### Formation energy and mean nearest-neighbour distance of crystals that contain tellurium

Table lists 11 crystals that contain tellurium with formation energy and mean nearest-neighbour distance, calculated with SG4 in VASP. The mean atomic mass column comes from the formula, not from the calculations.

| crystal | structure | mean atomic mass (u) | formation energy (eV/atom) | mean nearest-neighbour distance (Å) |
|---|---|---|---|---|
| Ga2TeS2 | I4_1md | 66 | -0.5274 | 2.34 |
| NaAl2AgTe4 | I-4 | 87 | -0.3723 | 2.68 |
| Al2InAgTe4 | I-4 | 98 | -0.1578 | 2.72 |
| AlInTe2 | I4/mcm | 99 | -0.3130 | 2.82 |
| ZnSnTe2 | R-3m | 110 | -0.2273 | 2.91 |
| In4GeSb2Te | I-42m | 113 | -0.0314 | 2.70 |
| In3CuSb2Te2 | P-4m2 | 113 | -0.0869 | 2.72 |
| PtSn3Te8 | P-3m1 | 131 | -0.2239 | 2.84 |
| Sn3PbTe4 | Pm-3m | 134 | -0.3134 | 3.15 |
| In4GeBi2Te | I-42m | 135 | 0.0426 | 2.73 |
| InCdBiTe | R3m | 141 | -0.0865 | 2.86 |

Crystals with a larger mean nearest-neighbour distance mostly have a higher mean atomic mass as well. Counterexample: mean nearest-neighbour distance of ZnSnTe2 is larger than that of In4GeBi2Te (2.91 Å, 2.73 Å), yet the mean atomic mass of ZnSnTe2 is lower (110 u, 135 u).

Whether every crystal listed here can be synthesized is not settled by calculations of this kind, and some are known only on paper.